Minimum direct gaps across crystals that contain oxygen

Let's look at 14 crystals that contain oxygen. We use GPAW with MS2 to calculate their minimum direct gaps, and the table sums them up. We don't relax the structures in these runs. That step uses r2SCAN, a different method, and happens first. We don't compute the mean atomic mass. It follows directly from the chemical formula.

| crystal | mean atomic mass (u) | minimum direct gap (eV) |
|---|---|---|
| Cu2O (Pn-3m) | 47.7 | 0.68 |
| TaNbO5 (P2/m) | 50.6 | 3.00 |
| MgHfAl2O6 (P4/mmm) | 35.3 | 3.31 |
| CdTiO3 (cubic perovskite) | 41.7 | 0.97 |
| NaLiSc2Hf4O12 (Pm) | 51.3 | 4.47 |
| CO2 (rutile) | 14.7 | 1.37 |
| Bi2O3 (P2_1/c) | 93.2 | 2.55 |
| Rb2CO3 (P6_3/mcm) | 38.5 | 4.39 |
| ZrO2 (fluorite) | 41.1 | 4.12 |
| MgCdW2O8 (P2) | 52.7 | 3.34 |
| SrCaZrHfO6 (F-43m) | 49.3 | 3.85 |
| SrHf2PbO6 (P4/mmm) | 74.8 | 3.42 |
| SrTi2PbO6 (P4/mmm) | 48.7 | 2.42 |
| ZnIn4CdO8 (F-43m) | 54.6 | 1.33 |

If we scan the minimum direct gap column, NaLiSc2Hf4O12 comes out on top and Cu2O ends up at the bottom. We find no clear link between minimum direct gap and mean atomic mass across this table.